The table below holds calculated values of band gap and volume per atom for 10 crystals of space group Fm-3m that contain oxygen. All of them come from PBEsol runs in VASP. We expect the band gaps from PBEsol to fall below the measured ones, as they usually do.

| crystal | band gap (eV) | volume per atom (Å³) |
|---|---|---|
| Sr2RuBiO6 | 0.000 | 14.56 |
| Sr2ZrNbO6 | 0.000 | 13.53 |
| Sr2ZrSnO6 | 4.130 | 13.75 |
| BaSrPb2O6 | 0.000 | 15.50 |
| CuWPb2O6 | 0.000 | 12.51 |
| HfRuSn2O6 | 0.000 | 12.75 |
| NaTi2BiO6 | 1.509 | 11.45 |
| SrCd2IrO6 | 0.000 | 14.70 |
| Pr2TiCoO6 | 0.000 | 10.97 |
| Ba6GeSnO2 | 0.000 | 30.60 |

Knowing the volume per atom tells us little about the band gap here.